Computed values of substitution energy and distance to the site's neighbours for point defects in crystals that contain oxygen

The substitution energy and distance to the site's neighbours of 8 point defects in crystals that contain oxygen were obtained from PBEsol calculations run in VASP, and the results are tabulated here.

| crystal | crystal structure | defect | substitution energy (eV) | mean distance to neighbours (Å) |
|---|---|---|---|---|
| Fe3O4 | Fd-3m | Mn-doped, cell of 28 atoms | -0.7 | 1.946 |
| Ta2O5 | Pbam | Hf-doped, cell of 28 atoms | 0.6 | 2.003 |
| Ba2CuClO2 | R-3m | Pd-doped, cell of 24 atoms | 1.2 | 1.932 |
| MgZn2O3 | P3m1 | Fe-doped, cell of 36 atoms | 1.5 | 1.959 |
| InSnBrO3 | Pmmm | Ga-doped, cell of 24 atoms | 1.7 | 2.091 |
| Ni2SiO4 | spinel | Ga-doped, cell of 28 atoms | 2.8 | 1.869 |
| ZrHf3O8 | Pmm2 | Sc-doped, cell of 24 atoms | 3.0 | 2.092 |
| LiNbO3 | R3c | Cr-doped, cell of 40 atoms | 4.3 | 1.911 |

The distance to the site's neighbours ranged from 1.869 Å for Ga-doped Ni2SiO4 to 2.092 Å for Sc-doped ZrHf3O8. Sorting the crystals by substitution energy did not bring the distances to the site's neighbours into any clear order.

All defects were taken as neutral, with energies referred to atoms exchanged with the pure elements.